# Defect formation energy, outward shift of the neighbours and maximum shift of a host atom of point defects in crystals that contain selenium

Each row is one of 14 point defects in crystals that contain selenium, with its defect formation energy, outward shift of the neighbours and maximum shift of a host atom as calculated with rev-vdW-DF2 in VASP.

```
crystal      crystal structure                                                defect  defect formation energy (eV)  mean outward shift of neighbours (Å)  max. shift of a host atom (Å)
Ta2PdSe6                  C2/m                   Pd-on-Ta antisite, cell of 27 atoms                         3.067                                   0.1                          0.196
W3MoSe7S                  P3m1      Se-on-W antisite (site 1 of 3), cell of 36 atoms                         4.859                                   0.1                          0.223
GeBiSbSe4                  R3m  Se vacancy (next to 3 Bi and 3 Ge), cell of 27 atoms                         1.697                                  -0.1                          0.165
PtSeS                     P3m1      S-on-Se antisite (site 2 of 3), cell of 36 atoms                        -0.179                                   0.0                          0.087
GeBi2Te2Se2                R3m     Se-on-Bi antisite (site 1 of 2), cell of 28 atoms                         1.274                                   0.0                          0.214
WTeSe                    P-6m2                    W-on-Se antisite, cell of 24 atoms                         5.634                                  -0.2                          0.184
In2SeS                   P-3m1                    In-on-S antisite, cell of 32 atoms                         2.822                                   0.0                          0.215
WMoSe2S2                 P-6m2                   Mo-on-Se antisite, cell of 24 atoms                         4.791                                  -0.1                          0.061
PdSeS                   P2_1/c            Pd vacancy (site 1 of 2), cell of 23 atoms                         1.366                                   0.0                          0.190
MgIn2Se4                  R-3m                   Mg-on-In antisite, cell of 28 atoms                        -0.618                                   0.0                          0.073
TiPtSe2S2                P-3m1                    S-on-Pt antisite, cell of 24 atoms                         1.439                                   0.0                          0.043
W2TeSe3                  P-3m1     Te-on-W antisite (next to 6 Se), cell of 36 atoms                         4.495                                   0.2                          0.212
In2TeSe                   P3m1            Se vacancy (site 1 of 2), cell of 31 atoms                         2.444                                  -0.3                          0.259
WSeS                     P-6m2       S-on-W antisite (next to 6 S), cell of 24 atoms                         5.241                                   0.0                          0.073
```

Of all the crystals here, the Se vacancy in In2TeSe gives the largest maximum shift of a host atom, 0.259 Å, and the S-on-Pt antisite in TiPtSe2S2 the smallest maximum shift of a host atom, 0.043 Å. Knowing the outward shift of the neighbours of one of these crystals wouldn't let us guess its maximum shift of a host atom with any confidence. On average, the 4 crystals that contain tellurium come to a maximum shift of a host atom of 0.217 Å, while the remaining crystals average 0.133 Å.

The defects are neutral, and their energies are for atoms exchanged with the pure elements.